### Calculated density, volume per atom and minimum direct gap of crystals of space group C2

Values of density, volume per atom and minimum direct gap are given for 17 crystals of space group C2. They were obtained from PBE calculations run in GPAW.

```
crystal      density (g/cm³)  volume per atom (Å³)  minimum direct gap (eV)
NaLiC2                 1.423                  15.7                     3.47
TiSi3O8                2.066                  17.4                     4.41
Si11Sn                 2.745                  21.6                     0.65
Si2GeSnO8              3.213                  16.2                     3.34
MgSi2SnO7              4.027                  11.7                     3.39
LaScSi2O7              4.047                  13.1                     4.76
ZrTiGe4O12             4.059                  14.1                     3.27
ScInSi2O7              4.072                  12.2                     3.51
SiGe2PbO8              4.322                  16.3                     1.71
Al2B3As5               4.402                  17.4                     1.62
HfSi5Ge6               4.460                  23.4                     0.53
Al2Ga3InAs6            4.644                  24.7                     0.53
MgHfSi2O7              4.724                  11.9                     4.84
LuYSi2O7               4.955                  13.2                     4.78
TeSe                   5.470                  31.4                     0.52
PdPtF8                 5.488                  13.7                     0.73
Te5Se                  5.928                  33.5                     0.28
```

No crystal in the table exceeds MgHfSi2O7 in minimum direct gap (4.84 eV), and none falls below Te5Se (0.28 eV). A larger volume per atom mostly goes with a smaller minimum direct gap in these crystals. A deviation: TiSi3O8 has volume per atom 17.4 Å³ and minimum direct gap 4.41 eV, while PdPtF8 has volume per atom 13.7 Å³ and minimum direct gap 0.73 eV. Although the volume per atom of TiSi3O8 is larger, its minimum direct gap is larger. Mean minimum direct gap: 3.78 eV for the 9 crystals that contain oxygen, 1.04 eV for the rest.